The table lists the band gap and ionisation energy of 9 films that contain sulfur, as calculated with PW91 in SIESTA. The crystal structures had been relaxed beforehand with PBE.

<table>
<tr><th>crystal</th><th>crystal structure</th><th>film</th><th>band gap (eV)</th><th>ionisation energy (eV)</th></tr>
<tr><td>Zn5SeS4(11-20)</td><td>R3m</td><td>3.9 Å</td><td>3.2</td><td>6.217</td></tr>
<tr><td>TiTl2As2S6(10-10)</td><td>P-3</td><td>5.7 Å</td><td>0.9</td><td>4.816</td></tr>
<tr><td>CaMg2Sn2S5(100)</td><td>I4/mmm</td><td>4.0 Å</td><td>2.2</td><td>4.994</td></tr>
<tr><td>GaCuS2(100)</td><td>Pmn2_1</td><td>7.5 Å</td><td>1.4</td><td>5.429</td></tr>
<tr><td>Hf3As2S3(10-10)</td><td>P-62m</td><td>6.2 Å</td><td>0.2</td><td>3.399</td></tr>
<tr><td>MgZn2SeS2(11-20)</td><td>P3m1</td><td>5.9 Å</td><td>2.7</td><td>5.905</td></tr>
<tr><td>Sn4PbTe2S3(11-20)</td><td>R3m</td><td>8.6 Å</td><td>1.0</td><td>4.489</td></tr>
<tr><td>SrCaTeS(11-20)</td><td>R3m</td><td>4.4 Å</td><td>2.9</td><td>4.522</td></tr>
<tr><td>Cd5Te2Se2S(11-20)</td><td>R3m</td><td>8.9 Å</td><td>1.5</td><td>5.615</td></tr>
</table>

Where the band gap is larger, the ionisation energy is usually higher too. One exception is given by SrCaTeS(11-20) and GaCuS2(100), with values of band gap of 2.9 eV and 1.4 eV and values of ionisation energy of 4.522 eV and 5.429 eV. Here the crystal with the larger band gap, SrCaTeS(11-20), has the lower ionisation energy. A mean band gap of 2.5 eV is found for the 3 crystals that contain selenium. For the others, the mean is 1.4 eV.